**Mean nearest-neighbour distance and maximum zone-centre phonon frequency without LO shift in a set of crystals that contain aluminium**

The following table gives calculated values for the mean nearest-neighbour distance and maximum zone-centre phonon frequency without LO shift of 13 crystals that contain aluminium. All values come from EAM calculations performed in LAMMPS.

```
crystal      structure  mean nearest-neighbour distance (Å)  max. phonon at Γ, no LO shift (cm⁻¹)
Al2CoNi         P4/mmm                               2.4647                                   363
AlCo4Ni2Pt        R-3m                               2.4685                                   344
AlFeCo2         P4/mmm                               2.4712                                   320
Al6CoPt3          P3m1                               2.5464                                   341
Al2Cu5Pt          R-3m                               2.5469                                   295
AlPt             P2_13                               2.5605                                   308
AlCu3           P4/mmm                               2.5685                                   308
Zr3Al3NiCu2      P-62m                               2.5962                                   348
AlNi2W         Heusler                               2.6115                                   284
Al2Ni3Pt3         Pmmm                               2.6404                                   307
AlCuPt2          I-4m2                               2.6974                                   283
AlAg             P2_13                               2.7046                                   263
AlPt         CsCl type                               2.7157                                   199
```

The maximum zone-centre phonon frequency without LO shift is highest for Al2CoNi, with 363 cm⁻¹, and lowest for AlPt (CsCl type), with 199 cm⁻¹. A higher maximum zone-centre phonon frequency without LO shift is usually accompanied by a smaller mean nearest-neighbour distance in this table. An exception is Zr3Al3NiCu2 compared with AlFeCo2. Its maximum zone-centre phonon frequency without LO shift is higher: 348 cm⁻¹ versus 320 cm⁻¹. Its mean nearest-neighbour distance is larger: 2.5962 Å versus 2.4712 Å. The 4 crystals that contain cobalt have a mean maximum zone-centre phonon frequency without LO shift of 342 cm⁻¹, compared with 288 cm⁻¹ for the others.